A look at densities of states near the Fermi level in crystals of two elements

For 9 crystals of two elements, the densities of states near the Fermi level listed here come from calculations with RPBE, carried out in Elk 10.4.9. The crystal structures used here had previously been brought to equilibrium with PBEsol. One column stands apart: the mean atomic mass is read off the formula, not obtained from the calculations.

```
crystal     structure  mean atomic mass (u)  DOS within 0.2 eV of the Fermi level (states/eV per atom)
AlTc2          I4/mmm                  73.7                                                      0.542
Mg2Pb    antifluorite                  85.3                                                      0.084
NbP           WC type                  61.9                                                      0.251
GaAg             Cmmm                  88.8                                                      0.264
WSi2           I4/mmm                  80.0                                                      0.082
LiCd        CsCl type                  59.7                                                      0.304
TaB2           P6/mmm                  67.5                                                      0.328
HfN         NiAs type                  96.2                                                      0.255
ZrB2           P6/mmm                  37.6                                                      0.103
```

WSi2 has the lowest density of states near the Fermi level in the table (0.082 states/eV per atom), and AlTc2 the highest (0.542 states/eV per atom). The density of states near the Fermi level and the mean atomic mass show no clear connection in this table. NbP and HfN are almost identical in density of states near the Fermi level, at 0.251 states/eV per atom and 0.255 states/eV per atom, yet their mean atomic mass differs clearly: 61.9 u against 96.2 u.